For 9 point defects in crystals that contain gold, unnamed-code calculations at the HSE06 level give the density of states near the Fermi level and change in volume per atom shown below.

| crystal | crystal structure | defect | DOS within 0.4 eV of the Fermi level (states/eV per atom) | change in volume (%) |
|---|---|---|---|---|
| Au | fcc | Zr-doped, cell of 27 atoms | 0.316 | 0.817 |
| Ag3Au | I4/mmm | Hg-doped, cell of 32 atoms | 0.234 | 0.663 |
| CuAu | P4/mmm | 12.5% Ag | 0.224 | 0.270 |
| AuSn | NiAs type | 12.5% Ag | 0.323 | 0.131 |
| TiAu | P4/nmm | 25% Ag | 0.398 | 0.093 |
| NbAu2 | P6/mmm | Ti-doped, cell of 27 atoms | 0.266 | -0.207 |
| Ba3Zn2Au2P4 | P-3m1 | Cu-doped, cell of 44 atoms | 0.056 | -0.402 |
| Ta3Au | Pm-3n | W-doped, cell of 32 atoms | 0.873 | -0.420 |
| K2AuBr4 | P4/mmm | Ca-doped, cell of 28 atoms | 0.249 | -2.165 |

Change in volume per atom ranges from -2.165 % for Ca-doped K2AuBr4 to 0.817 % for Zr-doped Au. Change in volume per atom and density of states near the Fermi level are not clearly related in these data.